The table lists 15 crystals that contain germanium. For each one it gives the density and mean nearest-neighbour distance. All values were calculated with PET-OMAD-S in UPET.

```
crystal,structure,density (g/cm³),mean nearest-neighbour distance (Å)
TiTaGe2,R-3m,9.1,2.57
Mg4GePb,P4/mmm,4.4,2.82
Ge3SnSe4,Cmmm,6.0,2.79
MgGeSbP,R3m,3.9,2.52
NbIrGe,Pnma,12.9,2.53
Mg2GeSnN4,Pc,4.8,1.97
Si2GeSn,Fmm2,4.1,2.44
Cs2GeI3Cl3,R3m,4.2,2.78
Pt3GeS4,Pmmm,8.5,2.32
Si5Ge5PbC,Cm,4.9,2.25
Ge3SnTe4,Cm,6.4,2.88
TaWSi3Ge,Amm2,10.1,2.65
VWSi3Ge,Amm2,8.1,2.57
Ge3Te2S,P-3m1,6.0,2.83
Ti5Ge3,P6_3/mcm,6.1,2.57
```

In this set, the density does not track the mean nearest-neighbour distance. The two seem unrelated.

These are calculated results. They do not show whether all of the crystals can be made, and some of them exist only on paper.